Results for crystals that contain sulfur: formation energy, density and volume per atom

For 7 crystals that contain sulfur, the table gives the formation energy, density and volume per atom as calculated with PBEsol. The calculations were run in CP2K 2026.2.

```
crystal            formation energy (eV/atom)  density (g/cm³)  volume per atom (Å³)
AlAgS2 (P3m1)                          −0.740             4.58                  18.0
NbS (NiAs type)                        −1.111             6.66                  15.6
Cd4TeSeS2 (P3m1)                       −0.507             5.24                  28.5
CdHg7Te2S6 (P3m1)                      −0.216             7.29                  28.0
Zn7CdTe2S6 (P3m1)                      −0.642             4.75                  22.2
Zn2SeS (P3m1)                          −0.729             4.77                  21.0
HfVS4 (Pc)                             −1.168             5.45                  18.2
```

As a general tendency, the volume per atom and the formation energy rise together: crystals whose volume per atom is larger usually have a higher formation energy. CdHg7Te2S6 and Cd4TeSeS2 are one counterexample. The volume per atom of Cd4TeSeS2 (28.5 Å³) is larger than that of CdHg7Te2S6 (28.0 Å³), but the formation energy of Cd4TeSeS2 (−0.507 eV/atom) is lower than that of CdHg7Te2S6 (−0.216 eV/atom). Compare AlAgS2 and HfVS4: the volume per atom is nearly equal (18.0 Å³ and 18.2 Å³), yet the formation energy differs clearly (−0.740 eV/atom and −1.168 eV/atom). The 3 crystals that contain cadmium have a mean formation energy of −0.455 eV/atom, against −0.937 eV/atom for the rest.